# Maximum atomic spin moment and band gap on the k-point mesh of crystals that contain cobalt

We calculated the maximum atomic spin moment and band gap on the k-point mesh of 8 crystals that contain cobalt with r2SCAN, using VASP. The results are collected in the table. The structures used here had been relaxed beforehand with PBE+U. Zero stands for any gap under 0.1 eV.

| crystal | structure | max. spin moment of an atom (μB) | gap on the k-point mesh (eV) |
|---|---|---|---|
| Mn4CoHgO8 | F-43m | 3.9 | 0.0 |
| Ca3TiCo2O8 | P2_1 | 3.0 | 0.1 |
| InCoCu2F7 | Imma | 2.8 | 0.4 |
| V6Cr2CoO18 | P-1 | 2.8 | 0.7 |
| Cs3CoCuO4 | Cmcm | 1.7 | 0.8 |
| SrNb2Co2O9 | Cmc2_1 | 2.8 | 0.9 |
| CoRh2O4 | spinel | 2.6 | 1.2 |
| K4CoNi3F12 | Im-3m | 2.7 | 1.8 |

The maximum atomic spin moment was largest for Mn4CoHgO8 (3.9 μB) and smallest for Cs3CoCuO4 (1.7 μB). Crystals with a larger band gap on the k-point mesh mostly had a smaller maximum atomic spin moment, though not in every case. The trend did not hold for K4CoNi3F12 and Cs3CoCuO4: K4CoNi3F12 had the larger band gap on the k-point mesh (1.8 eV, against 0.8 eV for Cs3CoCuO4), but its maximum atomic spin moment, 2.7 μB, was larger than that of Cs3CoCuO4, 1.7 μB.